The distance to the site's neighbours and substitution energy of 9 silicon-doped crystals were computed with PET-OMat-S. UPET 0.3.1 was used for all runs, and the table shows the results.

| crystal | crystal structure | defect | mean distance to neighbours (Å) | substitution energy (eV) |
|---|---|---|---|---|
| YAgGe | P-62m | Si-doped, cell of 27 atoms | 2.8978 | 0.2 |
| Cu2ZnSnSe4 | I-4 | Si-doped, cell of 32 atoms | 2.3569 | 1.8 |
| AlInS3 | R-3 | Si-doped, cell of 30 atoms | 2.3706 | 2.0 |
| Ti2AlN | P6_3/mmc | Si-doped, cell of 32 atoms | 2.8860 | −0.1 |
| La6GaAs | P4/mmm | Si-doped, cell of 32 atoms | 3.4138 | 1.0 |
| Ga2Pt | antifluorite | Si-doped, cell of 24 atoms | 2.4828 | 0.1 |
| Ga3AlAs4 | P-4m2 | Si-doped, +1% biaxial strain in the (001) plane, cell of 32 atoms | 2.4309 | 0.9 |
| Mg2GeO4 | spinel | Si-doped, cell of 56 atoms | 1.6874 | −2.9 |
| Sc2AlInO6 | R3 | Si-doped, cell of 40 atoms | 1.8539 | 1.5 |

The distance to the site's neighbours is largest for Si-doped La6GaAs (3.4138 Å) and smallest for Si-doped Mg2GeO4 (1.6874 Å). The distance to the site's neighbours does not follow the substitution energy in any clear way here.